The table lists the density of states near the Fermi level and change in volume per atom of 8 point defects in crystals that contain cadmium, calculated with PBE in VASP.

```
crystal,crystal structure,defect,DOS within 0.4 eV of the Fermi level (states/eV per atom),change in volume (%)
Cd,hcp,"2.78% Ag, +2% biaxial strain in the (0001) plane",0.34,3.089
CdPt5As,P4/mmm,"Pb-doped, cell of 28 atoms",0.50,2.791
MgCd,P3m1,"16.7% In, +1.5% biaxial strain in the (0001) plane",0.39,2.619
Mg2CdAs2,P-4m2,25% Ag,0.23,-0.737
CaZnCd,Ima2,12.5% Au,0.57,-1.111
Cd3Se2S,P-3m1,"Al-doped, cell of 24 atoms",0.08,-1.342
CdSn5O6,Pmm2,"Sb-doped, cell of 24 atoms",0.14,-2.259
CdGeN2,R3m,"Al-doped, cell of 28 atoms",0.07,-2.386
```

In most cases, a crystal with a larger change in volume per atom also has a higher density of states near the Fermi level. Cd with 2.78% Ag goes against this tendency. Its change in volume per atom is larger than that of CaZnCd with 12.5% Au (3.089 % against -1.111 %), yet its density of states near the Fermi level, 0.34 states/eV per atom, is lower than the 0.57 states/eV per atom of CaZnCd with 12.5% Au. Looking at the change in volume per atom column, the largest value belongs to Cd with 2.78% Ag (3.089 %) and the smallest to Al-doped CdGeN2 (-2.386 %).